### Surface energy, mean nearest-neighbour distance and band gap across films that contain fluorine

The table lists the surface energy, mean nearest-neighbour distance and band gap of 6 films that contain fluorine, which we calculate with r2SCAN+D3(BJ) in the unnamed plane-wave code.

```
crystal,crystal structure,film,surface energy (J/m²),mean nearest-neighbour distance (Å),band gap (eV)
Li2SnF6(10-10),P-31m,8.7 Å,0.491,1.9344,6.5
RbSrCO3F(11-20),P-6m2,10.5 Å,0.599,1.8385,4.3
CdF2(110),fluorite,3.8 Å,0.703,2.2249,4.0
Ca2SF2(11-20),P-3m1,9.7 Å,0.950,2.3774,3.6
BaCdPF(100),P4/nmm,8.7 Å,0.872,2.5626,1.4
Li2VO2F(100),C2/m,8.8 Å,2.367,1.9089,0.0
```

The largest band gap belongs to Li2SnF6(10-10), with 6.5 eV. At the other end, the band gap of Li2VO2F(100) is smallest, with 0.0 eV. A larger band gap largely goes together with a lower surface energy, though not for every pair of crystals. The tendency does not hold for Ca2SF2(11-20) and BaCdPF(100). With a band gap of 3.6 eV, Ca2SF2(11-20) exceeds BaCdPF(100) (1.4 eV) in this respect, but its surface energy of 0.950 J/m² is higher than that of BaCdPF(100), which is 0.872 J/m².